For 13 crystals that contain oxygen, SevenNet calculations at the SevenNet-l3i5+D3(BJ) level give the formation energy, mean nearest-neighbour distance and density shown below.

```
crystal	formation energy (eV/atom)	mean nearest-neighbour distance (Å)	density (g/cm³)
GdY3Sc4O12 (Pm)	-3.63	2.1224	5.3
BaGe2SnO7 (Imma)	-1.84	1.9883	6.5
Hf2N2O (P2/c)	-2.28	2.0816	10.7
BaSrHfTiO6 (Pmm2)	-3.33	2.1258	6.7
LaBiSe2O (P4/nmm)	-1.78	2.6020	7.1
ScInO3 (R32)	-2.61	2.1057	5.6
Sc2CO5 (Imm2)	-2.49	1.6446	3.3
Mg4ZnCdO6 (Pm)	-2.26	2.1190	5.1
SnPb3O4 (Pm)	-1.21	2.2189	8.8
Al2AsPO8 (P222)	-1.99	1.6818	2.7
GeO2 (P6_222)	-1.57	1.7450	3.5
Zr2AlAgO6 (Pmm2)	-2.51	2.0026	5.1
LaAlO3 (cubic perovskite)	-3.43	2.0492	6.6
```

As mean nearest-neighbour distance rises, density mostly rises too. Compare Mg4ZnCdO6 with BaGe2SnO7. With 2.1190 Å, Mg4ZnCdO6 has the larger mean nearest-neighbour distance (against 1.9883 Å), yet its density of 5.1 g/cm³ is lower than the 6.5 g/cm³ of BaGe2SnO7. The tendency also fails for GdY3Sc4O12 and Hf2N2O. Although the mean nearest-neighbour distance of GdY3Sc4O12 is larger (2.1224 Å against 2.0816 Å), its density is lower (5.3 g/cm³ against 10.7 g/cm³). Mean nearest-neighbour distance ranges from 1.6446 Å for Sc2CO5 to 2.6020 Å for LaBiSe2O. Whether each of these crystals can be made is not shown by such calculations, and some are known only on paper.